## Table of formation energy, density and mean nearest-neighbour distance, crystals that contain rhodium

The table gives formation energy, density and mean nearest-neighbour distance of 15 crystals that contain rhodium. These are calculated values, obtained with PBEsol in VASP 6.6.1. The mean atomic mass is not a calculated result. It follows from the formula.

```
crystal              formation energy (eV/atom)  density (g/cm³)  mean atomic mass (u)  mean nearest-neighbour distance (Å)
Li8AlGa3Rh4 (P-43m)                      -0.459             5.63                    44                               2.5472
Al3NiRh (P3m1)                           -0.716             5.59                    49                               2.4730
LiSc2Rh (Heusler)                        -0.524             4.86                    50                               2.8083
AlFe2Rh (P4/mmm)                         -0.156             8.20                    60                               2.5465
Al2RhRu (Pm)                             -0.896             8.16                    64                               2.5608
Ni4Rh (R-3m)                              0.064             9.99                    68                               2.4636
CoNi2Cu2Rh (P3m1)                         0.085             9.87                    68                               2.4741
Cu2Rh (I4/mmm)                            0.081            10.43                    77                               2.5385
CoRh3 (Cu3Au type)                        0.063            11.82                    92                               2.6334
Ni2Rh7 (P-31m)                            0.047            11.97                    93                               2.5989
Ta2Cu5Rh (Amm2)                           0.023            12.21                    98                               2.5495
TaCoRhRu (Pmmm)                          -0.337            13.72                   111                               2.6546
Ag3RhSn4 (P2/m)                          -0.121             8.75                   113                               2.7207
RhIrSb2Se2 (P2_1)                        -0.544             9.82                   116                               2.5493
Hf2Rh (I4/mcm)                           -0.579            13.54                   153                               2.7476
```

Crystals with a higher mean atomic mass mostly have a higher density as well. An exception: Ag3RhSn4 has a higher mean atomic mass than Cu2Rh (113 u, 77 u), but a lower density (8.75 g/cm³, 10.43 g/cm³).

Ag3RhSn4 is less dense than Cu2Rh although its atoms are heavier. The reason is volume: 21.37 Å³ per atom for Ag3RhSn4, against 12.20 Å³ for Cu2Rh. Density is mean atomic mass over volume per atom. The same kind of exception occurs for RhIrSb2Se2 and CoRh3. RhIrSb2Se2 has the higher mean atomic mass, 116 u compared with 92 u. Its density, however, is lower, 9.82 g/cm³ compared with 11.82 g/cm³. More room per atom explains the result. The volume per atom is 19.63 Å³ for RhIrSb2Se2 and 12.91 Å³ for CoRh3. With density equal to mean atomic mass over volume per atom, RhIrSb2Se2 ends up less dense than CoRh3 despite its heavier atoms. The density ranges from 4.86 g/cm³ for LiSc2Rh to 13.72 g/cm³ for TaCoRhRu. A similar mean atomic mass does not mean a similar density. TaCoRhRu and Ag3RhSn4 show 111 u and 113 u, but 13.72 g/cm³ and 8.75 g/cm³. Mean density: 6.89 g/cm³ for the 4 crystals that contain aluminium, 10.63 g/cm³ for the rest.